# Calculated surface energy, mean nearest-neighbour distance and maximum atomic spin moment of films with (110) faces

We begin with a table of 8 films with (110) faces, giving the surface energy, mean nearest-neighbour distance and maximum atomic spin moment of each as calculated with PBE in the program GPAW 26.7.0.

| crystal | crystal structure | film | surface energy (J/m²) | mean nearest-neighbour distance (Å) | max. spin moment of an atom (μB) |
|---|---|---|---|---|---|
| Co2RhRu(110) | P4/mmm | 7.4 Å | 2.531 | 2.50 | 1.576 |
| Co2Cu(110) | I4/mmm | 3.6 Å | 2.072 | 2.38 | 1.819 |
| Fe(110) | bcc | 22.0 Å | 2.487 | 2.46 | 2.549 |
| AlFeCo2(110) | P4/mmm | 4.0 Å | 2.127 | 2.40 | 2.749 |
| Fe2Co(110) | Cmme | 4.6 Å | 2.487 | 2.41 | 2.788 |
| FeCo(110) | CsCl type | 10.0 Å | 2.318 | 2.43 | 2.865 |
| Fe2NiCu(110) | P4/mmm | 5.4 Å | 2.052 | 2.47 | 2.923 |
| MnZnPd2(110) | Pmmm | 4.5 Å | 1.208 | 2.62 | 3.935 |

Crystals with a larger maximum atomic spin moment tend, on the whole, to have a lower surface energy. This does not hold for every pair. Although the maximum atomic spin moment of Fe2Co(110) (2.788 μB) is larger than that of Co2Cu(110) (1.819 μB), the surface energy of Fe2Co(110) is higher: 2.487 J/m² against 2.072 J/m².